Calculations with VASP at the PBE level supply the formation energy and density of states near the Fermi level of the 11 crystals that contain nickel assembled in the table.

| crystal | structure | formation energy (eV/atom) | DOS within 0.2 eV of the Fermi level (states/eV per atom) |
|---|---|---|---|
| NiHg | P4/mmm | 0.217 | 0.655 |
| NiPt2 | fluorite | 0.214 | 1.250 |
| NiCuAgPd | Cm | 0.096 | 0.917 |
| Ni2CuAg3Sn2 | P-4m2 | 0.034 | 0.446 |
| Ni2Cu5 | C2/m | 0.009 | 0.581 |
| In2Ni2Bi | P3m1 | −0.021 | 0.552 |
| NiPd3PtSi5 | P4mm | −0.250 | 0.374 |
| Zn4GaNi5 | P4/m | −0.275 | 0.530 |
| NiPd5SiGe2 | Pm | −0.500 | 0.247 |
| NiPdRu2Si4 | Pm | −0.562 | 0.327 |
| Ti2Ni3PtSi2 | Pm | −0.645 | 0.473 |

NiPd5SiGe2 has the lowest density of states near the Fermi level in the table, 0.247 states/eV per atom, whereas that of NiPt2, 1.250 states/eV per atom, is the highest. On the whole, the formation energy and the density of states near the Fermi level rise together: where the formation energy is higher, the density of states near the Fermi level is usually higher too. One departure from the trend concerns Ni2CuAg3Sn2 and In2Ni2Bi. Although the formation energy of Ni2CuAg3Sn2 is higher, at 0.034 eV/atom compared with −0.021 eV/atom, its density of states near the Fermi level is lower, 0.446 states/eV per atom against 0.552 states/eV per atom. The 4 crystals that contain silicon have a mean density of states near the Fermi level of 0.355 states/eV per atom, compared with 0.704 states/eV per atom for the remainder.